## Crystals of space group Amm2 that contain antimony: density and mean nearest-neighbour distance

This page lists the density and mean nearest-neighbour distance of 14 crystals of space group Amm2 that contain antimony. I calculated all values with LDA in SIESTA.

| crystal | density (g/cm³) | mean nearest-neighbour distance (Å) |
|---|---|---|
| In5Ag3Sn3Sb | 7.6 | 2.84 |
| AlIn3SbAs3 | 5.3 | 2.56 |
| AlIn3SbP3 | 4.7 | 2.48 |
| SnPbSbH | 8.3 | 2.68 |
| AgSbPCl | 6.0 | 2.59 |
| AlIn3SbAs2P | 5.1 | 2.52 |
| Nb2SbO7F | 5.5 | 1.95 |
| SnPbSbCl | 7.0 | 2.98 |
| MgSb2 | 5.8 | 3.00 |
| In5Au3Sn3Sb | 9.1 | 2.83 |
| NbSb2AsO10 | 4.5 | 1.84 |
| AlGaIn2Sb3As | 5.4 | 2.61 |
| In7Au4Sb | 10.3 | 2.80 |
| In5Cu3Sn3Sb | 7.6 | 2.71 |

Of all entries, In7Au4Sb has the highest density, at 10.3 g/cm³, and NbSb2AsO10 has the lowest, at 4.5 g/cm³. Crystals with a higher density mostly have a larger mean nearest-neighbour distance as well, though not in every case.

One case against the trend: for SnPbSbH the density is 8.3 g/cm³ and the mean nearest-neighbour distance is 2.68 Å, for MgSb2 the density is 5.8 g/cm³ and the mean nearest-neighbour distance is 3.00 Å. The higher density here comes with the smaller mean nearest-neighbour distance. I also found In7Au4Sb and SnPbSbCl going against it. With 10.3 g/cm³ against 7.0 g/cm³, In7Au4Sb has a higher density than SnPbSbCl, while its mean nearest-neighbour distance of 2.80 Å is smaller than that of SnPbSbCl, which is 2.98 Å.